Listed here are 11 films that contain germanium together with their ionisation energy and band gap. The values come from LDA calculations run in CP2K. The crystal structures had been relaxed with PBE before these calculations.

| crystal | crystal structure | film | ionisation energy (eV) | band gap (eV) |
|---|---|---|---|---|
| SiGeO4(110) | C222_1 | 10.2 Å | 8.73 | 3.83 |
| TiGeO4(100) | Cmmm | 6.5 Å | 8.08 | 2.27 |
| GeSnO4(100) | P-42_1m | 4.7 Å | 8.22 | 2.01 |
| MgGeN2(010) | Pna2_1 | 10.0 Å | 5.79 | 2.00 |
| Zn3Si2GeN6(10-10) | P31m | 4.7 Å | 6.04 | 1.03 |
| Ge3N4(0001) | P6_3/m | 6.2 Å | 6.46 | 0.96 |
| Si2Ge3Sn(100) | I-4m2 | 8.2 Å, H-capped | 4.25 | 0.91 |
| SiGe(110) | zinc blende | 21.8 Å, H-capped | 4.25 | 0.78 |
| Ge5Te3SeS(010) | Cm | 6.2 Å | 5.18 | 0.76 |
| Ge5Te4S(010) | Cm | 6.2 Å | 5.19 | 0.73 |
| SiGe2Pb(010) | Cm | 4.2 Å | 4.79 | 0.43 |

On the whole, the band gap and the ionisation energy rise together: a larger band gap mostly goes with a higher ionisation energy. One exception is Si2Ge3Sn(100). Its band gap of 0.91 eV is larger than the 0.73 eV of Ge5Te4S(010), but its ionisation energy, 4.25 eV, is lower than that of Ge5Te4S(010), 5.19 eV. MgGeN2(010) and Ge3N4(0001) likewise depart from the pattern. The band gap is larger for MgGeN2(010) (2.00 eV) than for Ge3N4(0001) (0.96 eV), whereas the ionisation energy is lower for MgGeN2(010) (5.79 eV) than for Ge3N4(0001) (6.46 eV).